### Calculated volume per atom and density for crystals that contain platinum

We ran HSE06 calculations in VASP on 9 crystals that contain platinum, and what you see in the table are the resulting volume per atom and density. The mean atomic mass isn't something we calculated. It follows directly from the formula.

| crystal | volume per atom (Å³) | density (g/cm³) | mean atomic mass (u) |
|---|---|---|---|
| Ti4PdPt3Ge4 (P-43m) | 17.3 | 9.385 | 97.8 |
| AuPt (CsCl type) | 16.4 | 19.903 | 196.0 |
| TiPt (CsCl type) | 15.7 | 12.822 | 121.5 |
| PtS (P4_2/m) | 17.0 | 11.085 | 113.6 |
| Ti4Pd3PtGe4 (P-43m) | 17.2 | 8.024 | 83.0 |
| Pt8SeS7 (P1) | 17.3 | 11.162 | 116.5 |
| Rb2PtCl6 (Fm-3m) | 28.9 | 3.696 | 64.3 |
| TiPtGe (half-Heusler) | 17.4 | 10.060 | 105.2 |
| PtSe (P4_2/m) | 19.6 | 11.587 | 137.0 |

So mean atomic mass and density tend to rise together, and a higher mean atomic mass generally means a higher density. Not every crystal fits, though. PtSe has a mean atomic mass of 137.0 u against 121.5 u for TiPt, but its density, at 11.587 g/cm³, is lower than the 12.822 g/cm³ of TiPt. The density of PtSe is lower than that of TiPt, even with heavier atoms. That comes down entirely to space: the volume per atom is 19.6 Å³ for PtSe and 15.7 Å³ for TiPt. The density spans from 3.696 g/cm³ for Rb2PtCl6 up to 19.903 g/cm³ for AuPt.